The band gap, lattice parameter c and mean nearest-neighbour distance of crystals of space group P-42_1c from calculation

Here we turn to 10 crystals of space group P-42_1c. Their band gap, lattice parameter c and mean nearest-neighbour distance, as listed in the table, come from calculations with PBEsol performed in GPAW.

```
crystal   band gap (eV)   c (Å)  mean nearest-neighbour distance (Å)
Na3AsSe4          0.368  7.3049                               2.5826
Na3PSe4           0.967  7.2729                               2.4993
Na3AsS4           1.362  7.0575                               2.4390
Na3PS4            2.086  7.0149                               2.3503
Na4SnS4           2.053  6.9322                               2.5756
Sc4Te             0.000  6.7212                               2.8641
In4Se             0.000  6.2541                               2.9850
In4Te             0.000  6.1489                               3.0101
Pd4Se             0.000  5.6400                               2.4582
Ga4Te             0.000  5.5098                               2.7060
```

A larger band gap generally goes along with a smaller mean nearest-neighbour distance in this table. Counter to this trend, the band gap of Na3AsSe4 (0.368 eV) is larger than that of Pd4Se (0.000 eV), and yet the mean nearest-neighbour distance of Na3AsSe4 (2.5826 Å) is larger than that of Pd4Se (2.4582 Å). Averaged over the 3 crystals that contain sulfur, the band gap is 1.834 eV, whereas the others average 0.191 eV. Measured band gaps are usually larger than those obtained with PBEsol.